Below are the maximum atomic spin moment and density of states near the Fermi level of 10 crystals that contain cobalt. They were calculated, not measured. The method was LDA, and the program was VASP. Structures were not relaxed in this step. They had been relaxed beforehand with PBE.

```
crystal            max. spin moment of an atom (μB)  DOS within 0.2 eV of the Fermi level (states/eV per atom)
Sc2CoRuO6 (C2/m)                               1.35                                                       0.52
FeCoB2 (I-4m2)                                 1.48                                                       0.61
FeCoB2 (Pmc2_1)                                0.98                                                       0.66
Fe2Co3Ni3 (Pmmm)                               2.62                                                       0.92
MnFe2CoNi2 (P2/m)                              3.03                                                       0.93
BaCoNiAs2 (I-4m2)                              0.39                                                       1.04
FeCoNi2B2 (Fmm2)                               1.69                                                       1.05
Fe2Co2N (P4/mmm)                               2.15                                                       1.08
Fe4Co3Ni (Im-3m)                               2.64                                                       1.22
VCo2Sn (Heusler)                               0.89                                                       1.36
```

No crystal in the table exceeds the density of states near the Fermi level of VCo2Sn, which is 1.36 states/eV per atom. None falls below that of Sc2CoRuO6, which is 0.52 states/eV per atom. A crystal's density of states near the Fermi level gives no clear hint of its maximum atomic spin moment in this set. Taken together, the 3 crystals that contain boron average 0.77 states/eV per atom in density of states near the Fermi level. The remaining crystals average 1.01 states/eV per atom.